## Computed density of states near the Fermi level and mean nearest-neighbour distance for crystals of space group P3m1

Listed below are the density of states near the Fermi level and mean nearest-neighbour distance of 9 crystals of space group P3m1, as calculated with PBE+D3(BJ) in VASP. The mean atomic mass is not a result of the calculations. It follows directly from the chemical formula. As with any set of calculations of this kind, it remains open whether every crystal can be made. Some are known only on paper.

```
crystal    mean atomic mass (u)  DOS within 0.2 eV of the Fermi level (states/eV per atom)  mean nearest-neighbour distance (Å)
NbAsI                      98.2                                                        0.8                                 2.68
VAsCl                      53.8                                                        0.7                                 2.42
NbSbBr                     98.2                                                        0.7                                 2.74
TiMoTeS3                   61.3                                                        0.6                                 2.47
GaIn2Se4                   87.9                                                        0.4                                 2.58
MoSnSeS3                   65.0                                                        0.3                                 2.51
InPN2                      43.5                                                        0.2                                 1.81
InAuS2                     94.0                                                        0.2                                 2.47
ZrSnTeSe3                  95.7                                                        0.1                                 2.74
```

On the whole, mean nearest-neighbour distance follows mean atomic mass: where the mean atomic mass is higher, the mean nearest-neighbour distance tends to be larger. Not every pair follows this. NbAsI has a higher mean atomic mass than ZrSnTeSe3, 98.2 u against 95.7 u, yet its mean nearest-neighbour distance is smaller: 2.68 Å against 2.74 Å.